Calculated maximum atomic spin moment and maximum gap near the Fermi level for point defects in crystals that contain silicon

For 13 point defects in crystals that contain silicon, maximum atomic spin moment and maximum gap near the Fermi level were computed with r2SCAN, using VASP 6.6.1, and are collected below.

```json
[
  {"crystal": "Mg2SiO4", "crystal structure": "spinel", "defect": "Sb-doped, cell of 56 atoms", "max. spin moment of an atom (μB)": 0.25, "max. gap near the Fermi level (eV)": 1.590},
  {"crystal": "Al2SiO5", "crystal structure": "Pnma", "defect": "Zn-doped, cell of 32 atoms", "max. spin moment of an atom (μB)": 0.17, "max. gap near the Fermi level (eV)": 5.354},
  {"crystal": "SnSiO4", "crystal structure": "P2_1", "defect": "Ga-doped, cell of 24 atoms", "max. spin moment of an atom (μB)": 0.47, "max. gap near the Fermi level (eV)": 2.546},
  {"crystal": "ZrSiO4", "crystal structure": "I4_1/amd", "defect": "Ta-doped, cell of 48 atoms", "max. spin moment of an atom (μB)": 0.75, "max. gap near the Fermi level (eV)": 4.112},
  {"crystal": "Si2GeO6", "crystal structure": "C2", "defect": "25% Ga", "max. spin moment of an atom (μB)": 0.22, "max. gap near the Fermi level (eV)": 4.765},
  {"crystal": "SiO2", "crystal structure": "rutile", "defect": "25% Na", "max. spin moment of an atom (μB)": 0.67, "max. gap near the Fermi level (eV)": 4.096},
  {"crystal": "MgSiN2", "crystal structure": "Pna2_1", "defect": "B-doped, cell of 32 atoms", "max. spin moment of an atom (μB)": 0.29, "max. gap near the Fermi level (eV)": 4.372},
  {"crystal": "Si5SnN8", "crystal structure": "Pm", "defect": "4.17% O", "max. spin moment of an atom (μB)": 0.26, "max. gap near the Fermi level (eV)": 1.753},
  {"crystal": "SiN2", "crystal structure": "Pa-3", "defect": "Cl-doped, cell of 48 atoms", "max. spin moment of an atom (μB)": 0.28, "max. gap near the Fermi level (eV)": 2.653},
  {"crystal": "BaSi6N8", "crystal structure": "Imm2", "defect": "6.25% C", "max. spin moment of an atom (μB)": 0.33, "max. gap near the Fermi level (eV)": 2.460},
  {"crystal": "Cu2HgSiTe4", "crystal structure": "I-42m", "defect": "Bi-doped, cell of 40 atoms", "max. spin moment of an atom (μB)": 0.22, "max. gap near the Fermi level (eV)": 0.358},
  {"crystal": "SrSiO3", "crystal structure": "C2/c", "defect": "B-doped, cell of 30 atoms", "max. spin moment of an atom (μB)": 0.41, "max. gap near the Fermi level (eV)": 4.028},
  {"crystal": "Zr3Si3N8", "crystal structure": "R3", "defect": "N vacancy (next to 1 Si), cell of 27 atoms", "max. spin moment of an atom (μB)": 0.24, "max. gap near the Fermi level (eV)": 1.284}
]
```

Knowing the maximum gap near the Fermi level of a crystal here says little about its maximum atomic spin moment.